**Computed density of states near the Fermi level and maximum atomic spin moment of crystals that contain nickel**

The table below contains 17 crystals that contain nickel. For each of them it gives the density of states near the Fermi level and maximum atomic spin moment, which were calculated with PBEsol using VASP.

<table>
<tr><th>crystal</th><th>DOS within 0.2 eV of the Fermi level (states/eV per atom)</th><th>max. spin moment of an atom (μB)</th></tr>
<tr><td>CeAl2Ni (Cmcm)</td><td>2.1</td><td>0.451</td></tr>
<tr><td>Co3Ni3Si2Ge (Pm)</td><td>0.9</td><td>0.677</td></tr>
<tr><td>CrNiB8 (C2/m)</td><td>0.4</td><td>0.015</td></tr>
<tr><td>CoNi3 (Cu3Au type)</td><td>1.5</td><td>1.676</td></tr>
<tr><td>FeCoNi2 (R-3m)</td><td>1.1</td><td>2.369</td></tr>
<tr><td>FeCo2Ni4Pd (P-4m2)</td><td>1.1</td><td>2.640</td></tr>
<tr><td>Ni3Ag4Rh (R3m)</td><td>1.1</td><td>0.580</td></tr>
<tr><td>MnFe6Ni (P4/mmm)</td><td>1.3</td><td>2.250</td></tr>
<tr><td>CoNi6Cu (P4/mmm)</td><td>1.2</td><td>1.730</td></tr>
<tr><td>Co5Ni4Pt (P3m1)</td><td>1.0</td><td>1.760</td></tr>
<tr><td>Fe5Ni (C2/m)</td><td>1.1</td><td>2.477</td></tr>
<tr><td>MnFeNi5Pd (Pmm2)</td><td>0.8</td><td>3.354</td></tr>
<tr><td>CoNi3Pd2 (C2)</td><td>1.4</td><td>1.921</td></tr>
<tr><td>FeCoNi5Pd (P4/mmm)</td><td>1.3</td><td>2.934</td></tr>
<tr><td>CoNi6 (C2/m)</td><td>1.3</td><td>1.711</td></tr>
<tr><td>Ni3Pd (P-6m2)</td><td>2.0</td><td>0.694</td></tr>
<tr><td>FeNi3B4 (Amm2)</td><td>0.4</td><td>0.770</td></tr>
</table>

Of all crystals in the table, MnFeNi5Pd has the largest maximum atomic spin moment (3.354 μB) and CrNiB8 the smallest (0.015 μB). There is no clear connection between the density of states near the Fermi level and the maximum atomic spin moment among these crystals. Averaged over the 7 crystals that contain iron, the maximum atomic spin moment is 2.399 μB. For the remaining crystals the mean is 1.121 μB.